Calculated quantities: work function and density of states near the Fermi level. Set: 8 films that contain aluminium. Method: r2SCAN+D3(BJ). Program: unnamed code.

```
crystal,crystal structure,film,work function (eV),DOS within 0.2 eV of the Fermi level (states/eV per atom)
LiAl(110),Fd-3m,20.2 Å,4.112,0.16
HfAl2(10-10),P6_3/mmc,4.5 Å,3.881,0.72
Ti4Al5Ag(110),P4/mmm,4.0 Å,3.980,1.35
Zn2Al7(10-10),P-31m,12.7 Å,4.183,0.39
Ti2AlO5(001),Cmcm,19.3 Å,3.167,0.48
TiAlCu2(110),Heusler,8.4 Å,4.627,0.58
TaAlSi(001),–,"8 Å, Al at the surface",3.101,0.23
ZrAl3(100),I4/mmm,10.0 Å,4.317,0.38
```

In this set of crystals, work function shows no clear dependence on density of states near the Fermi level. The largest value of work function is found for TiAlCu2(110), the smallest for TaAlSi(001). The two values are 4.627 eV and 3.101 eV.